### Crystals of space group P3m1 and their Young's modulus, elastic constant C33 and minimum direct gap

For 9 crystals of space group P3m1, Young's modulus, elastic constant C33 and minimum direct gap were calculated with SIESTA 5.4.2 at the LDA level, and the results are collected below.

```
crystal      Young's modulus (GPa)  C33 (GPa)  minimum direct gap (eV)
AlBN2                          400     672.71                    5.548
MgBeO2                         147     307.22                    4.654
Hf2SeS3                         79      56.04                    1.220
Be2PI                           69      60.98                    2.964
BeCd2Se3                        50     131.23                    0.998
ZnCdHgTe3                       47      93.30                    0.373
Mg2Cd2TeSe3                     39      75.90                    0.959
CuAgI2                          22      76.84                    1.343
MgZnAsI                         16      34.77                    0.481
```

Looking across the table, Young's modulus and minimum direct gap tend to rise together, although the trend is not strict. The trend does not hold for BeCd2Se3 and CuAgI2. Although BeCd2Se3 has the higher Young's modulus (50 GPa against 22 GPa), its minimum direct gap is smaller: 0.998 eV against 1.343 eV. At 5.548 eV, the minimum direct gap of AlBN2 is the largest in the set, while ZnCdHgTe3 comes lowest with 0.373 eV.